Calculated band gap and ionisation energy of films that contain tin

Calculations with PBEsol in Quantum ESPRESSO 7.5 gave the band gap and ionisation energy of the 19 films that contain tin shown below.

| crystal | crystal structure | film | band gap (eV) | ionisation energy (eV) |
|---|---|---|---|---|
| Mg2SiSnN4(100) | I-4 | 4.7 Å | 0.9 | 4.454 |
| SnPb4Te3S2(11-20) | R-3m | 4.4 Å | 1.2 | 4.755 |
| SnPbTeS(11-20) | R3m | 8.6 Å | 0.8 | 4.526 |
| MgSnS2(001) | – | 10 Å, Sn at the surface | 0.6 | 4.283 |
| SiGe2Sn(11-20) | P3m1 | 4.1 Å, H-capped | 2.5 | 5.399 |
| GeSn(10-10) | wurtzite | 3.7 Å, H-capped | 1.3 | 4.822 |
| Sn4PbTe4Se(100) | I4/mmm | 4.4 Å | 0.9 | 4.598 |
| Ge4SnTe4S(11-20) | R3m | 4.2 Å | 0.7 | 4.620 |
| Si7Sn(010) | Cmm2 | 14.3 Å, H-capped | 0.3 | 4.307 |
| Ge2SnO6(001) | C2/c | 5.3 Å | 1.3 | 6.932 |
| Sn2TeS(010) | Cm | 8.5 Å | 0.7 | 4.549 |
| HgSnN2(11-20) | P3m1 | 5.3 Å | 0.3 | 5.256 |
| Si2GeSnC2(010) | Cm | 3.4 Å | 1.3 | 5.054 |
| SnS(010) | Pnma | 6.0 Å | 0.7 | 4.938 |
| SiGeSn(100) | C2/m | 6.2 Å, H-capped | 1.0 | 4.679 |
| Li2SnO3(100) | Cmc2_1 | 15.1 Å | 2.2 | 6.203 |
| SnSe(110) | rock salt | 8.4 Å | 0.6 | 4.557 |
| Cd2SnPb2S5(11-20) | R3m | 4.0 Å | 1.9 | 5.123 |
| SnPb4Te5(11-20) | R-3m | 4.5 Å | 0.9 | 4.648 |

The highest ionisation energy in the table belongs to Ge2SnO6(001) (6.932 eV), the lowest to MgSnS2(001) (4.283 eV). A higher ionisation energy generally goes with a larger band gap. An exception is HgSnN2(11-20). With a higher ionisation energy than Mg2SiSnN4(100) (5.256 eV and 4.454 eV), it has the smaller band gap (0.3 eV and 0.9 eV).